We calculate the density and volume per atom of 10 crystals that contain rubidium with PBE, using VASP 6.6.1, and collect the results in the table below. The formula alone fixes the mean atomic mass, so this column does not come from the calculations.

\begin{tabular}{lrrr}
\hline
crystal & density (g/cm³) & mean atomic mass (u) & volume per atom (Å³) \\
\hline
Rb3W (Cu3Au type) & 3.908 & 110.06 & 46.8 \\
RbCrP2 (R-3m) & 3.720 & 49.85 & 22.3 \\
RbWF3 (cubic perovskite) & 5.931 & 65.26 & 18.3 \\
RbGe4 (Cmmm) & 4.428 & 75.20 & 28.2 \\
RbAl4Cl (P-6m2) & 2.597 & 38.14 & 24.4 \\
RbBr (NiAs type) & 3.167 & 82.69 & 43.4 \\
RbDyH4 (Cmmm) & 4.024 & 42.00 & 17.3 \\
Rb2NbTlF6 (Fm-3m) & 4.455 & 58.22 & 21.7 \\
RbGe2 (I4\_1/amd) & 4.122 & 76.91 & 31.0 \\
Rb2HgBr3 (P6/mmm) & 3.317 & 101.87 & 51.0 \\
\hline
\end{tabular}

The volume per atom is largest for Rb2HgBr3, at 51.0 Å³, and smallest for RbDyH4, at 17.3 Å³. As the mean atomic mass rises, the volume per atom tends to rise too. The tendency breaks for RbWF3 and RbAl4Cl. With 65.26 u against 38.14 u, the mean atomic mass of RbWF3 is higher, yet its volume per atom (18.3 Å³) is smaller than that of RbAl4Cl (24.4 Å³).